For 6 crystals that contain oxygen, the Poisson's ratio, shear modulus and mean nearest-neighbour distance listed here were obtained from calculations with PBEsol, carried out in VASP 6.6.1.

| crystal | structure | Poisson's ratio | shear modulus (GPa) | mean nearest-neighbour distance (Å) |
|---|---|---|---|---|
| K2NiO2 | I4/mmm | 0.286 | 16 | 2.093 |
| LiCo2AgO4 | C2/m | 0.416 | 26 | 1.995 |
| Sr2WO4 | I4/mmm | 0.302 | 72 | 2.122 |
| BaTaPO2 | P4/mmm | 0.258 | 82 | 2.321 |
| Al2Ga2GeO8 | C2/m | 0.273 | 91 | 1.847 |
| SrZrAl2O6 | P4/mmm | 0.220 | 143 | 1.978 |

The values of shear modulus lie between 16 GPa, found for K2NiO2, and 143 GPa, found for SrZrAl2O6. In general, a higher shear modulus is accompanied by a lower Poisson's ratio, though the relation is not strict. An exception is found in LiCo2AgO4 and K2NiO2. The shear modulus of LiCo2AgO4 is higher (26 GPa against 16 GPa), but its Poisson's ratio, at 0.416, is higher than that of K2NiO2, at 0.286.